We use VASP with N12-SX to calculate the density and volume per atom of 6 crystals that contain selenium. The table shows the results. We do not calculate the mean atomic mass. We take it from the formula of each crystal.

```
crystal        structure  density (g/cm³)  volume per atom (Å³)  mean atomic mass (u)
HgSe         zinc blende             7.83                  29.6                   140
HgPbSe2            P-4m2             6.78                  34.6                   141
PbSe         zinc blende             5.90                  40.2                   143
In3AgAs2Se2        P-4m2             5.57                  28.3                    95
ZnSe         zinc blende             5.25                  22.8                    72
Al3AgAs2Se2        P-4m2             4.34                  23.7                    62
```

As a rule, the table shows a higher density for crystals whose mean atomic mass is higher. Compared with HgSe, PbSe goes against the trend. It has a higher mean atomic mass, 143 u instead of 140 u, and still its density of 5.90 g/cm³ is lower than the 7.83 g/cm³ of HgSe. The larger volume per atom of PbSe accounts for its lower density. It amounts to 40.2 Å³, compared with 29.6 Å³ for HgSe. Because density is mean atomic mass over volume per atom, this outweighs the heavier atoms of PbSe. HgSe has the highest density in the table (7.83 g/cm³), and Al3AgAs2Se2 has the lowest density (4.34 g/cm³).